The table lists density, formation energy and mean nearest-neighbour distance for 17 crystals of space group P4/mmm, calculated with PBE in SIESTA 5.4.2.

```
crystal     density (g/cm³)  formation energy (eV/atom)  mean nearest-neighbour distance (Å)
MgCdS2                  4.2                      -1.010                               2.7035
K2InAuI6                4.5                      -0.965                               3.1623
Cs2CdPbBr6              4.5                      -1.517                               3.0851
ScVSn2O6                5.6                      -2.055                               2.0944
La2PN                   5.7                      -1.284                               2.8670
BaSnSO2                 5.7                      -1.703                               2.4063
La2YAlO6                5.9                      -3.164                               2.1319
BaZr2SnO6               6.0                      -2.907                               2.2768
BaSnSeO2                6.0                      -1.520                               2.4598
CsInSn2O6               6.7                      -1.333                               2.2266
ZrTaPb2O6               9.2                      -2.380                               2.2148
HfNbPb2O6               9.2                      -2.298                               2.2244
TiNbRu2                 9.3                      -0.488                               2.6881
NbRu                   10.0                      -0.194                               2.7600
AuBi3                  10.8                       0.224                               2.9238
AuBi                   13.8                       0.077                               3.1675
TaRu3W4                16.2                       0.072                               2.7364
```

At the top in mean nearest-neighbour distance stands AuBi with 3.1675 Å, at the bottom ScVSn2O6 with 2.0944 Å. As a rule, where the mean nearest-neighbour distance is larger, the formation energy is higher too. Compare Cs2CdPbBr6 with TiNbRu2: the mean nearest-neighbour distance of Cs2CdPbBr6 is larger at 3.0851 Å (against 2.6881 Å), but its formation energy of -1.517 eV/atom is lower than the -0.488 eV/atom of TiNbRu2.